The surface energy and mean nearest-neighbour distance of films with (11-20) faces that contain bismuth

The table below listed the surface energy and mean nearest-neighbour distance of 6 films with (11-20) faces that contain bismuth, all calculated with PET-OMat-S in UPET 0.3.1.

```
crystal,crystal structure,film,surface energy (J/m²),mean nearest-neighbour distance (Å)
SrZrBi2(11-20),R-3m,8.6 Å,0.55,3.0202
Y2Ni2BiSb(11-20),R3m,6.8 Å,1.13,2.6692
Bi(11-20),R-3m,13.7 Å,0.38,3.0501
InBiTe2(11-20),R-3m,9.0 Å,0.20,3.0349
Ga2BiSb(11-20),R3m,8.9 Å,0.36,2.7150
Sc2BiP(11-20),P6_3/mmc,3.8 Å,0.77,2.6557
```

Crystals with a higher surface energy mostly had a smaller mean nearest-neighbour distance, though the tendency was not strict. Comparing SrZrBi2(11-20) with Ga2BiSb(11-20) gave a counterexample. The surface energy of SrZrBi2(11-20), 0.55 J/m², was higher than that of Ga2BiSb(11-20), 0.36 J/m², whereas its mean nearest-neighbour distance, 3.0202 Å, was larger than the 2.7150 Å found for Ga2BiSb(11-20). At one end of the range stood Bi(11-20), with a mean nearest-neighbour distance of 3.0501 Å, the largest mean nearest-neighbour distance in the table. At the other end stood Sc2BiP(11-20), with 2.6557 Å.